**Comparison of crystals that contain oxygen by minimum direct gaps**

We calculate minimum direct gaps for 8 crystals that contain oxygen with PW91, using Elk 10.4.9, and list them below. All structures were relaxed with LDA before these calculations. The calculations do not produce the mean atomic mass. The formula determines it.

```
crystal           structure  minimum direct gap (eV)  mean atomic mass (u)
BaTiO3     cubic perovskite                    1.949                  46.6
MgZnSn2O6                R3                    2.286                  42.3
PbTiO3                 P4mm                    1.915                  60.6
HfO2               fluorite                    3.889                  70.2
BaO               rock salt                    1.945                  76.7
SnO2                 rutile                    1.273                  50.2
SnPbO3                 P4mm                    2.546                  74.8
MgHf2ZnO6                R3                    4.819                  54.3
```

Of all entries, MgHf2ZnO6 has the largest minimum direct gap, 4.819 eV, and SnO2 the smallest, 1.273 eV. In this set, minimum direct gaps do not follow mean atomic masses in any clear way.